Calculated electron affinity and minimum direct gap of films with (110) faces

Calculations with HSE06@PBE in GPAW 26.7.0 were made for 11 films with (110) faces, and the electron affinity and minimum direct gap obtained from them are listed below. The calculations started from structures that had already been relaxed with r2SCAN.

| crystal | crystal structure | film | electron affinity (eV) | minimum direct gap (eV) |
|---|---|---|---|---|
| AlSb(110) | zinc blende | 6.6 Å | 4.6 | 1.072 |
| Pb2SeS(110) | P4/mmm | 12.0 Å | 3.1 | 1.714 |
| ZnTe(110) | zinc blende | 12.8 Å | 3.2 | 2.460 |
| Si3Ge(110) | Pmma | 6.9 Å, H-capped | 3.3 | 2.606 |
| TlI(110) | CsCl type | 11.9 Å | 3.5 | 2.652 |
| SnS2(110) | I-42d | 7.8 Å | 4.5 | 2.740 |
| Ba2YNbO6(110) | Fm-3m | 6.0 Å | 2.5 | 3.704 |
| AlN(110) | zinc blende | 7.7 Å | 2.7 | 4.030 |
| CsTlICl(110) | P4mm | 6.8 Å | 1.4 | 4.105 |
| Li2S(110) | antifluorite | 8.1 Å | 1.6 | 4.515 |
| Cs2IBr(110) | P4/mmm | 15.5 Å | 1.2 | 4.587 |

Of all the crystals listed, AlSb(110) had the largest electron affinity and Cs2IBr(110) the smallest. In most cases, a crystal with a larger electron affinity than another had a smaller minimum direct gap.

One exception was SnS2(110): its electron affinity was larger than that of Pb2SeS(110) (4.5 eV against 3.1 eV), yet its minimum direct gap, 2.740 eV, was larger than the 1.714 eV of Pb2SeS(110). Similarly, TlI(110) showed a larger electron affinity than ZnTe(110) (3.5 eV and 3.2 eV, respectively) and nevertheless a minimum direct gap that was larger (2.652 eV and 2.460 eV). For the 3 crystals that contain iodine, the mean electron affinity was 2.0 eV. For the rest of the table it was 3.2 eV.